## Table of density, band gap and formation energy for crystals that contain magnesium

The table lists the density, band gap and formation energy of 12 crystals that contain magnesium, calculated with r2SCAN in the unnamed plane-wave code.

```
crystal          structure  density (g/cm³)  band gap (eV)  formation energy (eV/atom)
MgTiCo6C2           P4/mmm             7.21           0.00                      -0.058
LiLa2MgAg4          P4/mmm             6.51           0.00                      -0.210
Mg2Sn         antifluorite             3.60           0.20                      -0.261
LiMgSb              P4/nmm             3.93           0.00                      -0.599
MgTaPt2             P4/mmm            15.62           0.00                      -0.799
Mg2Zn2SiGeS8          C2/m             3.31           0.26                      -0.817
MgZn2S3               P3m1             3.38           2.90                      -1.206
Mg5ZnS6             P4/mmm             3.02           1.77                      -1.523
MgCd3O4                 Cm             5.86           0.74                      -1.575
Mg2ZnCuO4               Pm             4.10           0.00                      -1.910
YMg2TaO6            P4/mmm             4.96           1.10                      -2.465
Mg2ZrTi3O10             Cm             3.87           3.40                      -3.318
```

As a rule, where the band gap is larger, the formation energy is lower. Compare Mg2Zn2SiGeS8 with Mg2ZnCuO4: band gap 0.26 eV against 0.00 eV, formation energy -0.817 eV/atom against -1.910 eV/atom. The band gap of Mg2Zn2SiGeS8 is larger, and still its formation energy is higher.